Crystals that contain indium: density and mean nearest-neighbour distance

Here are calculated values for 16 crystals that contain indium, covering density and mean nearest-neighbour distance, obtained with PET-OMAD-S using UPET 0.3.1. The mean atomic mass in the table is not a calculated result but follows directly from the formula.

```
crystal,density (g/cm³),mean nearest-neighbour distance (Å),mean atomic mass (u)
AlIn (R-3m),5.5,3.06,71
Lu2Ga3In3 (Pmm2),9.1,2.97,113
InAu (CsCl type),12.9,2.96,156
InAg4Au2Sn (P3m1),11.9,2.87,132
HfInRh2 (Heusler),12.6,2.77,125
AlGa2In3AsP5 (P1),4.4,2.42,62
InCu6AuS4 (R-3),7.3,2.41,68
Ga7InAs3P5 (Cm),4.7,2.38,61
Al2GaInS6 (Cm),3.6,2.31,43
Sc4InN5 (C2/m),5.3,2.21,36
Y2Sc3Al3InN9 (P31m),5.3,2.16,35
GaIn3SbN3 (Pm),6.4,2.16,72
Na3In2CoO6 (C2/m),5.5,2.10,38
Al2GaIn3N6 (P3m1),5.8,2.00,46
InAlN2 (R3m),5.5,1.95,42
InBN2 (Cm),6.3,1.73,38
```

Crystals with a larger mean nearest-neighbour distance tend to have a higher mean atomic mass as well, though the trend is not strict. This does not hold for Sc4InN5 and Al2GaIn3N6: the mean nearest-neighbour distance of Sc4InN5 is larger (2.21 Å compared with 2.00 Å), but its mean atomic mass is lower, 36 u against 46 u. Ga7InAs3P5 and GaIn3SbN3 also go against the trend: Ga7InAs3P5 has the larger mean nearest-neighbour distance (2.38 Å against 2.16 Å), yet its mean atomic mass is lower, at 61 u compared with 72 u for GaIn3SbN3. The mean nearest-neighbour distance is largest for AlIn, at 3.06 Å, and smallest for InBN2, at 1.73 Å.